For 10 point defects in crystals that contain boron, the distance to the site's neighbours and substitution energy were calculated in UPET 0.3.1 with PET-OMat-S, and the table collects the results.

```
crystal  crystal structure                      defect  mean distance to neighbours (Å)  substitution energy (eV)
MgScB4                Pmmm  Cu-doped, cell of 24 atoms                           2.5018                     1.321
ThWB4                 Cmmm  Mn-doped, cell of 24 atoms                           2.4182                    -0.106
InBSb2               P-4m2  Ge-doped, cell of 32 atoms                           2.7147                     0.342
CuBC4N4              P-43m  Cd-doped, cell of 40 atoms                           2.1806                    -0.158
B3AsP2                Imm2   S-doped, cell of 30 atoms                           2.0177                     0.468
Ni23B6               Fm-3m  Pt-doped, cell of 29 atoms                           2.4660                    -0.337
TiB2                P6/mmm  Sc-doped, cell of 24 atoms                           2.4198                     0.649
ReB2              P6_3/mmc  Al-doped, cell of 24 atoms                           2.0320                     3.303
AlB2P3                P3m1  Zn-doped, cell of 24 atoms                           2.2654                     0.346
Na3BP2              P2_1/c  Se-doped, cell of 24 atoms                           1.8906                    -0.066
```

The substitution energy ranged from -0.337 eV for Pt-doped Ni23B6 to 3.303 eV for Al-doped ReB2. In this set, the substitution energy did not follow the distance to the site's neighbours in any recognisable pattern. With almost equal distance to the site's neighbours (2.0177 Å for S-doped B3AsP2, 2.0320 Å for Al-doped ReB2), the two differed clearly in substitution energy, at 0.468 eV and 3.303 eV.